9 sheets that contain selenium with their layer spacing, energy above the bulk and work function, calculated with PBE+D3(BJ) in VASP 6.6.1.

| crystal | form | layer spacing (Å) | energy above the bulk (J/m²) | work function (eV) |
|---|---|---|---|---|
| Ti2SeS2 | 2 layers | 9.6442 | 0.43 | 4.6 |
| ZrHfSe6 | 2 layers | 9.2483 | 0.45 | 5.2 |
| ZrHf2Te2Se4 | 2 layers | 6.3335 | 0.46 | 5.0 |
| ZrSnSe4 | 3 layers | 6.0677 | 0.43 | 5.8 |
| Zr2Sn2Se7S | 2 layers | 6.0637 | 0.40 | 5.9 |
| VSe2 | 2 layers | 6.0024 | 0.61 | 5.0 |
| ZrTiSe4 | 3 layers | 5.9771 | 0.53 | 5.4 |
| Zr2TiSe5S | 2 layers | 5.9679 | 0.49 | 5.4 |
| CoSe | 3 layers | 5.3139 | 0.72 | 4.3 |

Where energy above the bulk is higher, layer spacing is mostly smaller. An exception is ZrHfSe6: its energy above the bulk is higher than that of Zr2Sn2Se7S (0.45 J/m² against 0.40 J/m²), yet its layer spacing is larger (9.2483 Å against 6.0637 Å). Mean energy above the bulk: 0.46 J/m² for the 6 crystals that contain zirconium, 0.59 J/m² for the rest.